Crystals of four elements, calculated density, volume per atom and band gap

The table lists the density, volume per atom and band gap of 13 crystals of four elements, calculated with PBE in GPAW.

| crystal | density (g/cm³) | volume per atom (Å³) | band gap (eV) |
|---|---|---|---|
| LuYIr6C4 (P6/mmm) | 15.510 | 13.07 | 0.00 |
| TaNbCN (P4/mmm) | 11.337 | 10.98 | 0.00 |
| TaWMo2P4 (Cm) | 9.457 | 14.94 | 0.00 |
| ZrNb3Mo2N6 (P3m1) | 8.280 | 10.79 | 0.00 |
| Ba2TaBiO6 (C2/m) | 7.799 | 16.19 | 2.48 |
| Zn3Cd3C2S2 (Cmm2) | 5.736 | 17.99 | 0.00 |
| AlInSbAs (Pmn2_1) | 4.752 | 29.57 | 0.28 |
| Zn2CdSeS2 (I-4m2) | 4.630 | 23.09 | 1.23 |
| AlIn2SbP2 (I-4m2) | 4.499 | 27.08 | 0.30 |
| Al2InSbAs2 (P3m1) | 4.426 | 27.54 | 0.23 |
| Cs4SnPbSe6 (Cm) | 4.235 | 43.50 | 1.09 |
| Y3Al2BN6 (P3m1) | 4.175 | 13.77 | 1.66 |
| KLaBr2Cl2 (R3m) | 3.351 | 33.76 | 3.62 |

The mean band gap is 0.00 eV among the 3 crystals that contain carbon and 1.09 eV among the rest. As a rule, a larger band gap goes with a lower density, though not in every case. An exception: Ba2TaBiO6, with band gap 2.48 eV, has a density of 7.799 g/cm³, while Al2InSbAs2, with band gap 0.23 eV, has 4.426 g/cm³. So Ba2TaBiO6 has the larger band gap, but its density is higher.